Crystals that contain iron: calculated elastic constant C44 and mean nearest-neighbour distance

The elastic constant C44 and mean nearest-neighbour distance given here for 17 crystals that contain iron are results of PET-OMat-S calculations run in UPET 0.3.1.

```
crystal             C44 (GPa)  mean nearest-neighbour distance (Å)
MnFeNi3Pd3 (P-4m2)         95                                 2.58
Fe4Ni2Cu (R-3m)            22                                 2.39
Fe3CoNi2 (P3m1)            83                                 2.43
Fe5SnB2 (I4/mcm)           98                                 2.13
Ti3FeSi4 (R3)              34                                 2.47
Fe2Co4AgSi (R-3m)          75                                 2.39
Fe8Si6GeSn (R3)           105                                 2.32
HfFe2O4 (spinel)           43                                 2.03
FePd9 (P-6m2)              32                                 2.72
Fe2Ni9Pt (P-3m1)           76                                 2.49
In2FeS4 (spinel)           40                                 2.43
Fe2Co2NiPd (P3m1)          42                                 2.49
Fe2Co3Ni3 (R-3m)           20                                 2.40
Fe3GeC2 (P6_3/mmc)         17                                 2.03
Cd2Fe3Co3C2 (P4mm)         68                                 2.08
CrFePt2P2 (P-62m)          42                                 2.32
Y2FeRuSi2 (P-4m2)          41                                 2.57
```

The values of elastic constant C44 span from 105 GPa for Fe8Si6GeSn down to 17 GPa for Fe3GeC2. No clear trend links the mean nearest-neighbour distance to the elastic constant C44 here.